The values of density of states near the Fermi level, density, mean nearest-neighbour distance and formation energy below were calculated, not measured. They cover 7 crystals that contain nitrogen and were obtained with PBE in VASP. PBE usually gives volumes slightly larger than measured. Densities are therefore slightly too low.

| crystal | structure | DOS within 0.2 eV of the Fermi level (states/eV per atom) | density (g/cm³) | mean nearest-neighbour distance (Å) | formation energy (eV/atom) |
|---|---|---|---|---|---|
| NbBrN | Cmmm | 0.50 | 5.9 | 2.2440 | −0.592 |
| Nb4CN3 | Cmmm | 0.41 | 8.1 | 2.1890 | −0.929 |
| TiTa2Nb2N5 | C2/m | 0.36 | 10.4 | 2.1460 | −1.135 |
| ZrHf3N4 | R-3m | 0.30 | 12.0 | 2.2621 | −1.761 |
| HfNb2VN4 | P-6m2 | 0.27 | 9.2 | 2.1852 | −1.152 |
| AlInAs2N4 | P3m1 | 0.12 | 5.1 | 2.0186 | 0.276 |
| Ga3AsN2 | I-4m2 | 0.10 | 5.7 | 2.0952 | −0.156 |

For the formation energy, ZrHf3N4 marks the low end of the table and AlInAs2N4 the high end. As a tendency, a higher density goes with a lower formation energy. One exception involves TiTa2Nb2N5 and HfNb2VN4. Of the two, TiTa2Nb2N5 has the higher density, 10.4 g/cm³ to 9.2 g/cm³. Its formation energy, at −1.135 eV/atom, is higher than the −1.152 eV/atom of HfNb2VN4.